Calculated degrees of spin polarisation near the Fermi level for crystals that contain nickel

Below you will find 10 crystals that contain nickel. Their degrees of spin polarisation near the Fermi level were calculated with r2SCAN, and the unnamed code was the program used. For the geometry, the structures were taken as relaxed earlier with PBEsol. The column with the mean atomic mass is worked out from the formula and is not an output of the calculations.

```
crystal              degree of spin polarisation (%)  mean atomic mass (u)
Fe2CoNi2 (R3m)                                    70                    58
CrNi3 (P-6m2)                                     36                    57
FeNiPt2 (P4/mmm)                                  51                   126
CrNiSe2 (P-3m1)                                   98                    67
NiCu2Pt (F-43m)                                   60                    95
Al4CoNi3 (Im-3m)                                  16                    43
Li2Co3Ni3C2 (P-4m2)                               14                    39
CrNi3 (I4/mmm)                                    54                    57
Al2Ni3 (P4/mmm)                                   19                    46
FeCoNi (I4mm)                                     68                    58
```

A quick scan shows that the degree of spin polarisation near the Fermi level ranges from 14 % for Li2Co3Ni3C2 up to 98 % for CrNiSe2. Next, compare mean atomic mass and degree of spin polarisation near the Fermi level. In this table, a higher mean atomic mass usually goes along with a higher degree of spin polarisation near the Fermi level. Exceptions do occur, such as FeNiPt2 compared with Fe2CoNi2. With 126 u against 58 u, FeNiPt2 has the higher mean atomic mass, but its degree of spin polarisation near the Fermi level (51 %) is lower than that of Fe2CoNi2 (70 %). Look at Fe2CoNi2 next to CrNi3 (P-6m2). Both have about the same mean atomic mass (58 u against 57 u), but the degree of spin polarisation near the Fermi level is 70 % for Fe2CoNi2 and 36 % for CrNi3 (P-6m2).